We calculated the bulk modulus, shear modulus and mean nearest-neighbour distance of 12 crystals that contain platinum with MACE-MPA-0, using MACE 0.3.16, and the results are given below.

| crystal | bulk modulus (GPa) | shear modulus (GPa) | mean nearest-neighbour distance (Å) |
|---|---|---|---|
| Al2CoPtMo12 (Fm-3) | 250.21 | 91.27 | 2.544 |
| Fe2Ni5Pt (Cmmm) | 215.25 | 99.46 | 2.514 |
| PdPtSiGe (P2_1/m) | 141.00 | 54.33 | 2.469 |
| Fe2CuPtB4 (Pm) | 233.71 | 65.34 | 1.983 |
| Fe2CoPt (Amm2) | 195.62 | 73.29 | 2.557 |
| Pt3IrSi3Ge (Pm) | 195.87 | 70.74 | 2.440 |
| Pd3PtSi4 (Amm2) | 161.35 | 61.12 | 2.447 |
| Cu5Pt (P2/m) | 148.96 | 54.11 | 2.565 |
| PtSi (rock salt) | 132.16 | 29.73 | 2.522 |
| FePt (P4/mmm) | 207.71 | 87.69 | 2.697 |
| PdPt3Si4 (Pmc2_1) | 178.42 | 65.63 | 2.433 |
| Fe4CoNi2Pt (P4/mmm) | 181.75 | 78.12 | 2.535 |

As a tendency, crystals with a higher bulk modulus also showed a higher shear modulus. One exception was Fe2CuPtB4: its bulk modulus was higher than that of Fe4CoNi2Pt (233.71 GPa against 181.75 GPa), yet its shear modulus was lower (65.34 GPa against 78.12 GPa). For the crystals that contain silicon, 5 in all, the mean shear modulus came to 56.31 GPa. The others averaged 78.47 GPa. The shear modulus ranged from 29.73 GPa for PtSi to 99.46 GPa for Fe2Ni5Pt.